This table holds calculated density and volume per atom for 9 crystals of three elements. The method is LDA, and the program is VASP 6.6.1. Mean atomic mass comes straight from the formula, not from the calculations.

```
crystal,structure,density (g/cm³),mean atomic mass (u),volume per atom (Å³)
CdHg4Te5,Imm2,7.69,155,33.5
NaZnAs,P4/nmm,4.72,54,19.1
Y2Pt2O7,Fd-3m,8.84,62,11.6
GePbS3,Cm,5.23,75,23.9
CdPb2H6,I4/mmm,8.40,59,11.7
KNbO3,P4mm,4.81,36,12.4
HfSi7C8,P3m1,4.53,29,10.8
Al3B5N8,Pmm2,2.48,15,10.3
LaAlO3,R-3,5.91,43,12.0
```

The volume per atom ranges from 10.3 Å³ for Al3B5N8 up to 33.5 Å³ for CdHg4Te5. Crystals with a larger volume per atom mostly have a higher mean atomic mass too. Y2Pt2O7 and KNbO3 are one counterexample. The volume per atom of KNbO3 (12.4 Å³) is larger than that of Y2Pt2O7 (11.6 Å³), but the mean atomic mass of KNbO3 (36 u) is lower than that of Y2Pt2O7 (62 u).

LDA tends to give slightly smaller volumes than measured. The densities are then slightly too high.